# Point defects in crystals that contain tellurium: maximum atomic spin moment and maximum gap near the Fermi level

For 6 point defects in crystals that contain tellurium, maximum atomic spin moment and maximum gap near the Fermi level were calculated with r2SCAN in VASP 6.6.1 and are tabulated below.

<table>
<tr><th>crystal</th><th>crystal structure</th><th>defect</th><th>max. spin moment of an atom (μB)</th><th>max. gap near the Fermi level (eV)</th></tr>
<tr><td>InBi2SbTe4S2</td><td>–</td><td>Bi-on-Te antisite (site 4 of 4), sheet, cell of 20 atoms</td><td>0.259</td><td>0.5</td></tr>
<tr><td>Li4Nb3Mn3Te2O16</td><td>Cm</td><td>Li vacancy (site 2 of 4), cell of 27 atoms</td><td>4.489</td><td>0.6</td></tr>
<tr><td>Zn3TeO6</td><td>R3</td><td>16.7% Fe</td><td>3.870</td><td>1.0</td></tr>
<tr><td>YSiTe3</td><td>–</td><td>Si-on-Te antisite, sheet, cell of 40 atoms</td><td>0.446</td><td>1.0</td></tr>
<tr><td>Sr3Te2Se</td><td>P-6m2</td><td>Se vacancy, cell of 23 atoms</td><td>0.000</td><td>1.7</td></tr>
<tr><td>Cs2TeCl6</td><td>Fm-3m</td><td>Te-on-Cl antisite, cell of 36 atoms</td><td>0.460</td><td>1.8</td></tr>
</table>

The maximum atomic spin moment is largest for the Li vacancy in Li4Nb3Mn3Te2O16, at 4.489 μB, and smallest for the Se vacancy in Sr3Te2Se, at 0.000 μB. Here the maximum atomic spin moment does not follow the maximum gap near the Fermi level in any evident way.